### Overview of crystals that contain magnesium with calculated band gap and refractive index

Below are 7 crystals that contain magnesium, each with its band gap and refractive index as calculated with PBEsol in VASP.

\begin{tabular}{lrr}
\hline
crystal & band gap (eV) & long-wavelength refractive index \\
\hline
NaMgF3 (cubic perovskite) & 6.0 & 1.4 \\
MgZnO2 (I-42d) & 1.9 & 1.9 \\
Mg5ZnS6 (P31m) & 3.1 & 2.1 \\
Mg5CdSe6 (P3m1) & 1.7 & 2.3 \\
Mg4Te2SeS (P-42m) & 1.7 & 2.3 \\
MgBe2P2 (P-3m1) & 0.6 & 3.1 \\
LiMgSb (P6\_3mc) & 1.0 & 3.3 \\
\hline
\end{tabular}

In general, the band gap falls as the refractive index rises, although not in every case. The tendency does not hold between Mg5ZnS6 and MgZnO2: the refractive index is 2.1 for Mg5ZnS6 and 1.9 for MgZnO2, but the band gap is 3.1 eV for Mg5ZnS6 and 1.9 eV for MgZnO2, so Mg5ZnS6 has the larger band gap. LiMgSb has the highest refractive index in the table, at 3.3, and NaMgF3 the lowest, at 1.4. PBEsol usually gives band gaps below the measured values.